The table below lists the volume per atom, elastic constant C12 and elastic constant C33 of 9 crystals of space group R3, all calculated with PBEsol in the unnamed plane-wave code.

| crystal | volume per atom (Å³) | C12 (GPa) | C33 (GPa) |
|---|---|---|---|
| Ni3SeO6 | 9.6 | 154.2 | 266.18 |
| Ru4Si3C | 12.3 | 149.1 | 411.11 |
| Mg2SiGeO6 | 9.3 | 143.0 | 313.58 |
| Co4SiGe3 | 11.6 | 136.2 | 341.04 |
| Hf3Si3N8 | 11.5 | 116.9 | 374.21 |
| AlGaIn2S6 | 19.7 | 77.9 | 136.79 |
| Zn6Se5S | 21.8 | 50.9 | 127.85 |
| Hg6Se5S | 28.2 | 45.7 | 82.88 |
| Cd6Se5S | 27.5 | 45.5 | 83.94 |

The highest elastic constant C33 belongs to Ru4Si3C (411.11 GPa). The lowest elastic constant C33 belongs to Hg6Se5S (82.88 GPa). As a rule of thumb for this table, the elastic constant C33 is higher in crystals whose elastic constant C12 is higher. Ni3SeO6 and Hf3Si3N8 go against this. Although Ni3SeO6 has the higher elastic constant C12 of the two, 154.2 GPa against 116.9 GPa, its elastic constant C33 is lower, 266.18 GPa against 374.21 GPa. Replacing one element by heavier members of its group, Zn6Se5S 127.85 GPa, Cd6Se5S 83.94 GPa, Hg6Se5S 82.88 GPa, lowers the elastic constant C33 each time. Averaged over the 4 crystals that contain sulfur, the elastic constant C33 is 107.86 GPa. For the rest it is 341.22 GPa.